Table 1 lists the change in volume per atom and maximum gap near the Fermi level of 15 magnesium-doped crystals. I calculated all values with r2SCAN in VASP 6.6.1.

```
crystal     crystal structure                      defect  change in volume (%)  max. gap near the Fermi level (eV)
Al6As5P                    Pm  Mg-doped, cell of 24 atoms                   1.4                                 1.6
GaHO2                  Pmn2_1  Mg-doped, cell of 32 atoms                   1.2                                 4.0
AlInAsP                  Pmm2  Mg-doped, cell of 32 atoms                   1.0                                 1.5
NaAlI4                   Pnma  Mg-doped, cell of 24 atoms                   1.0                                 2.4
SrAgAs               P6_3/mmc  Mg-doped, cell of 24 atoms                   0.8                                 0.3
CdZnS2                   P3m1  Mg-doped, cell of 36 atoms                   0.8                                 2.0
Zn2Cd4Se5S               P3m1  Mg-doped, cell of 36 atoms                   0.8                                 1.2
Na2O             antifluorite  Mg-doped, cell of 48 atoms                   0.7                                 2.5
InAgS2                  I-42d  Mg-doped, cell of 32 atoms                   0.7                                 0.8
LiNbO2               P6_3/mmc  Mg-doped, cell of 32 atoms                   0.6                                 1.9
HfO2                   Pca2_1  Mg-doped, cell of 24 atoms                   0.3                                 4.2
CdSiP2                  I-42d  Mg-doped, cell of 32 atoms                  -0.3                                 1.6
In2AsP                    R3m  Mg-doped, cell of 28 atoms                  -0.6                                 0.6
NaCrSe2                  R-3m  Mg-doped, cell of 28 atoms                  -1.2                                 0.9
NaNO3                    R-3c  Mg-doped, cell of 40 atoms                  -3.0                                 3.5
```

At 1.4 %, the change in volume per atom of Mg-doped Al6As5P is the largest in the table. The smallest change in volume per atom, -3.0 %, belongs to Mg-doped NaNO3. The maximum gaps near the Fermi level and changes in volume per atom in the table do not vary together in any evident manner.